The 11 crystals that contain oxygen in the table below were calculated with GLLB-SC in GPAW, and for each we give the minimum direct gap and effective electron mass. The geometries used throughout were relaxed beforehand with rev-vdW-DF2, a different method from the one used for the properties.

| crystal | minimum direct gap (eV) | electron mass (mₑ) |
|---|---|---|
| Pb2SO (P-4m2) | 1.252 | 0.21 |
| CdSnO2 (Aem2) | 2.375 | 0.98 |
| TiGeO3 (R-3) | 2.461 | 1.76 |
| ZnSnO2 (Aem2) | 3.218 | 0.56 |
| GeSn3O4 (C2/m) | 3.224 | 0.45 |
| CdPbO2 (P4mm) | 3.610 | 0.54 |
| GeO (Cmc2_1) | 3.630 | 0.42 |
| Mg3GeO4 (Cm) | 4.380 | 0.56 |
| PbZrO3 (P4mm) | 4.647 | 0.38 |
| Ca2SO (P-4m2) | 4.861 | 0.53 |
| GeSiO3 (R-3) | 5.574 | 1.03 |

The minimum direct gap and the effective electron mass vary largely independently of each other across the table. Of all the entries, TiGeO3 reaches the largest effective electron mass (1.76 mₑ), while Pb2SO has the smallest effective electron mass (0.21 mₑ). Of the crystals listed, 3 contain lead. Their effective electron mass averages 0.38 mₑ, against 0.79 mₑ for the remaining ones.